For 8 films with (100) faces, the band gap and ionisation energy given below were obtained from PBE+D3 calculations performed with VASP. The structures entering these calculations had been optimized with r2SCAN.

| crystal | crystal structure | film | band gap (eV) | ionisation energy (eV) |
|---|---|---|---|---|
| KAg2AsO4(100) | I-42m | 14.7 Å | 0.52 | 5.24 |
| GaB2As3(100) | Imm2 | 7.2 Å | 0.45 | 5.02 |
| AlIn2SbAs2(100) | Imm2 | 8.7 Å | 0.95 | 4.84 |
| KAgSb2S4(100) | C2 | 13.6 Å | 1.50 | 4.86 |
| Al4GaSb5(100) | Imm2 | 8.7 Å | 0.75 | 4.79 |
| MgCdHg3S5(100) | Imm2 | 8.3 Å | 1.17 | 5.76 |
| Al2GaSbAs2(100) | I-4m2 | 8.4 Å | 0.82 | 4.86 |
| ZnCd2Se2S(100) | I-4m2 | 10.5 Å | 1.41 | 5.65 |

The ionisation energy ranges from 4.79 eV for Al4GaSb5(100) to 5.76 eV for MgCdHg3S5(100). A comparison of the band gap with the ionisation energy reveals no clear trend for the crystals listed.